### Calculated Fermi velocity, density and lattice parameter a for crystals with the Heusler structure

This brief covers 10 crystals with the Heusler structure. Their Fermi velocity, density and lattice parameter a were calculated with r2SCAN+rVV10, run in the unnamed code.

```
crystal  mean Fermi velocity (×10⁵ m/s)  density (g/cm³)  a (Å)
Li2TmIn                           0.861             6.12  6.861
AlNiCu2                           8.248             7.63  5.701
Al2RhRu                           8.958             8.18  5.939
NiCu2Sb                           7.186             9.33  6.027
NiCu2Sn                           8.018             9.48  5.975
Al2CoIr                           3.376            10.22  5.831
LuMnRh2                           4.321            11.28  6.355
NiCu2Pb                           7.037            11.47  6.105
TmInAu2                           1.994            13.73  6.895
AlOs2Mo                           3.777            14.72  6.101
```

The lattice parameter a and the Fermi velocity broadly run in opposite directions: crystals with a larger lattice parameter a generally have a lower Fermi velocity. For NiCu2Sb and Al2CoIr the order is different: NiCu2Sb has the larger lattice parameter a (6.027 Å versus 5.831 Å), while its Fermi velocity (7.186 ×10⁵ m/s) is higher than that of Al2CoIr (3.376 ×10⁵ m/s). The Fermi velocity of Al2RhRu is the highest in the table, at 8.958 ×10⁵ m/s, and that of Li2TmIn the lowest, at 0.861 ×10⁵ m/s.